This table holds calculated minimum direct gap and electron affinity for 11 films with (11-20) faces. The method is HSE06, and the program is VASP. The geometries come from an earlier relaxation with PBE.

| crystal | crystal structure | film | minimum direct gap (eV) | electron affinity (eV) |
|---|---|---|---|---|
| AlInAsP(11-20) | R3m | 6.2 Å | 1.120 | 4.6 |
| SnPbTe2(11-20) | R-3m | 4.6 Å | 1.468 | 3.5 |
| AlGaSbAs(11-20) | R3m | 8.5 Å | 1.582 | 3.8 |
| Ga3SbAsP(11-20) | P3m1 | 8.2 Å | 1.802 | 3.7 |
| Cs2PdC2(11-20) | P-3m1 | 8.6 Å | 1.933 | 1.5 |
| GaInSb2(11-20) | P3m1 | 4.5 Å | 1.951 | 3.5 |
| YAl3N4(11-20) | P3m1 | 4.9 Å | 2.599 | 2.4 |
| ZnTe(11-20) | wurtzite | 6.5 Å | 3.008 | 3.2 |
| Al2PN(11-20) | R3m | 3.4 Å | 3.737 | 2.9 |
| HfAl2PbO6(11-20) | P-3m1 | 3.5 Å | 3.799 | 2.2 |
| LuF3(11-20) | P-3m1 | 5.8 Å | 8.413 | 1.5 |

The minimum direct gap is mostly smaller where the electron affinity is larger. Al2PN(11-20) and Cs2PdC2(11-20) break the pattern. The electron affinity of Al2PN(11-20) is larger (2.9 eV against 1.5 eV), but its minimum direct gap is larger (3.737 eV against 1.933 eV).